# Maximum gap near the Fermi level, maximum shift of a host atom and outward shift of the neighbours of mercury vacancies: calculated values

Calculations with PBEsol in VASP gave the maximum gap near the Fermi level, maximum shift of a host atom and outward shift of the neighbours of 15 mercury vacancies, which the table reports.

```json
[
  {"crystal": "In2Hg5Te8", "crystal structure": "I-4m2", "defect": "Hg vacancy (site 2 of 2), cell of 29 atoms", "max. gap near the Fermi level (eV)": 0.235, "max. shift of a host atom (Å)": 1.158, "mean outward shift of neighbours (Å)": -0.54},
  {"crystal": "Mg3HgSeS3", "crystal structure": "Pm", "defect": "Hg vacancy, cell of 31 atoms", "max. gap near the Fermi level (eV)": 1.356, "max. shift of a host atom (Å)": 0.856, "mean outward shift of neighbours (Å)": -0.41},
  {"crystal": "HgZnTe2", "crystal structure": "P3m1", "defect": "Hg vacancy, cell of 35 atoms", "max. gap near the Fermi level (eV)": 0.210, "max. shift of a host atom (Å)": 0.381, "mean outward shift of neighbours (Å)": -0.33},
  {"crystal": "MgZnHg3Te5", "crystal structure": "Imm2", "defect": "Hg vacancy (site 1 of 3), cell of 29 atoms", "max. gap near the Fermi level (eV)": 0.242, "max. shift of a host atom (Å)": 0.384, "mean outward shift of neighbours (Å)": -0.32},
  {"crystal": "Cd2HgTe3", "crystal structure": "I-4m2", "defect": "Hg vacancy, cell of 29 atoms", "max. gap near the Fermi level (eV)": 0.374, "max. shift of a host atom (Å)": 0.309, "mean outward shift of neighbours (Å)": -0.31},
  {"crystal": "Mg2CdHgTe4", "crystal structure": "Cm", "defect": "Hg vacancy, cell of 31 atoms", "max. gap near the Fermi level (eV)": 1.089, "max. shift of a host atom (Å)": 0.328, "mean outward shift of neighbours (Å)": -0.29},
  {"crystal": "Zn4Hg2SeS5", "crystal structure": "R3m", "defect": "Hg vacancy (next to 3 S and 1 Se), cell of 35 atoms", "max. gap near the Fermi level (eV)": 0.627, "max. shift of a host atom (Å)": 0.329, "mean outward shift of neighbours (Å)": -0.29},
  {"crystal": "ZnHgS2", "crystal structure": "P3m1", "defect": "Hg vacancy, cell of 35 atoms", "max. gap near the Fermi level (eV)": 0.652, "max. shift of a host atom (Å)": 0.331, "mean outward shift of neighbours (Å)": -0.25},
  {"crystal": "Cd3HgSe4", "crystal structure": "R3m", "defect": "Hg vacancy, cell of 31 atoms", "max. gap near the Fermi level (eV)": 0.346, "max. shift of a host atom (Å)": 0.289, "mean outward shift of neighbours (Å)": -0.22},
  {"crystal": "CdHg5Te6", "crystal structure": "P1", "defect": "Hg vacancy (site 1 of 3), cell of 23 atoms", "max. gap near the Fermi level (eV)": 0.345, "max. shift of a host atom (Å)": 0.855, "mean outward shift of neighbours (Å)": -0.22},
  {"crystal": "Zn2CdHgS4", "crystal structure": "R3m", "defect": "Hg vacancy, cell of 31 atoms", "max. gap near the Fermi level (eV)": 1.079, "max. shift of a host atom (Å)": 0.259, "mean outward shift of neighbours (Å)": -0.22},
  {"crystal": "CdHgPI", "crystal structure": "Pmm2", "defect": "Hg vacancy, cell of 31 atoms", "max. gap near the Fermi level (eV)": 0.489, "max. shift of a host atom (Å)": 0.134, "mean outward shift of neighbours (Å)": -0.02},
  {"crystal": "VGaHg4O8", "crystal structure": "F222", "defect": "Hg vacancy (site 1 of 2), cell of 27 atoms", "max. gap near the Fermi level (eV)": 1.282, "max. shift of a host atom (Å)": 0.294, "mean outward shift of neighbours (Å)": 0.05},
  {"crystal": "HgSe", "crystal structure": "P3_121", "defect": "Hg vacancy, cell of 23 atoms", "max. gap near the Fermi level (eV)": 0.617, "max. shift of a host atom (Å)": 0.310, "mean outward shift of neighbours (Å)": 0.12},
  {"crystal": "CsHgCl3", "crystal structure": "cubic perovskite", "defect": "Hg vacancy, cell of 39 atoms", "max. gap near the Fermi level (eV)": 1.064, "max. shift of a host atom (Å)": 0.238, "mean outward shift of neighbours (Å)": 0.24}
]
```

The outward shift of the neighbours and the maximum shift of a host atom tend to move in opposite directions: where the outward shift of the neighbours is larger, the maximum shift of a host atom is mostly smaller. Compared with the Hg vacancy in Cd2HgTe3, the Hg vacancy in CdHg5Te6 has a larger outward shift of the neighbours (-0.22 Å against -0.31 Å) but a maximum shift of a host atom that is larger (0.855 Å against 0.309 Å). This pair runs against the tendency. Of all entries, the Hg vacancy in In2Hg5Te8 has the largest maximum shift of a host atom (1.158 Å) and the Hg vacancy in CdHgPI the smallest maximum shift of a host atom (0.134 Å).